Sheets that contain bromine: energy above the bulk and layer spacing

Collected here are 11 sheets that contain bromine together with their energy above the bulk and layer spacing, as calculated in Quantum ESPRESSO with PBE+D3(BJ).

```
crystal,form,energy above the bulk (J/m²),layer spacing (Å)
Mg2BrCl3,2 layers,0.20,6.057
CdBr2,3 layers,0.21,6.328
ZnCdBr2Cl2,2 layers,0.21,6.121
In2BrClO2,2 layers,0.23,8.419
MgIBr,3 layers,0.23,6.545
LaBr2,4 layers,0.26,6.890
Sn2BrN,2 layers,0.29,10.922
AuBr,2 layers,0.31,6.298
Zn2PBr,3 layers,0.33,6.844
Ag4I2BrCl,2 layers,0.36,5.818
HgPBr,3 layers,0.45,5.144
```

For these crystals, there is no evident connection between the layer spacing and the energy above the bulk.